**Crystals of two elements: densities of states near the Fermi level**

For this exercise, 12 crystals of two elements were calculated with PBE+D3(BJ) in CP2K 2026.2, and the table gives their densities of states near the Fermi level. The crystal structures used here had been relaxed beforehand with PBEsol. No calculation is needed for the mean atomic mass, which is determined by the formula alone.

| crystal | structure | DOS within 0.2 eV of the Fermi level (states/eV per atom) | mean atomic mass (u) |
|---|---|---|---|
| Hg4Sb | R-3m | 0.372 | 184.82 |
| Hg3Sb2 | P-3m1 | 0.435 | 169.06 |
| InAu | CsCl type | 0.450 | 155.89 |
| InAu | R-3m | 0.350 | 155.89 |
| In4Au | Ccce | 0.377 | 131.25 |
| Ag3Sb | P-6m2 | 0.338 | 111.34 |
| Ge2Sn | C2/m | 0.042 | 87.99 |
| Mg3Bi | Cu3Au type | 0.363 | 70.47 |
| Al3Cu2 | Immm | 0.349 | 41.61 |
| Al3Cu | P-3m1 | 0.325 | 36.12 |
| LiMg7 | P-6m2 | 0.316 | 22.13 |
| LiC6 | P6/mmm | 0.158 | 11.29 |

As a rule, the density of states near the Fermi level and the mean atomic mass rise together here, although the rule need not hold for every pair. Check Al3Cu and Ge2Sn for yourself. Al3Cu has the higher density of states near the Fermi level (0.325 states/eV per atom, against 0.042 states/eV per atom for Ge2Sn), yet its mean atomic mass (36.12 u) is lower than that of Ge2Sn (87.99 u).